This page collects calculated maximum atomic spin moment and volume per atom for 9 crystals with the spinel structure. The calculations were carried out in VASP 6.6.1 at the r2SCAN level.

```
crystal  max. spin moment of an atom (μB)  volume per atom (Å³)
MnAl2O4                             4.440                  9.81
Cr2FeS4                             3.356                 17.58
MgCr2S4                             3.066                 18.79
Ga2CoO4                             2.653                 10.41
Ti2CoO4                             2.436                 10.81
LiMn2O4                             2.414                  9.43
GeNi2O4                             1.658                  9.94
Al2CuO4                             0.666                  9.39
LiCo2O4                             0.391                  8.90
```

The volume per atom of MgCr2S4, 18.79 Å³, is the largest value in the table. At the other end, 8.90 Å³ is obtained for LiCo2O4. In general, the volume per atom is larger where the maximum atomic spin moment is larger. This does not hold for every pair. MnAl2O4 has a larger maximum atomic spin moment than Ti2CoO4 (4.440 μB against 2.436 μB), but a smaller volume per atom (9.81 Å³ against 10.81 Å³).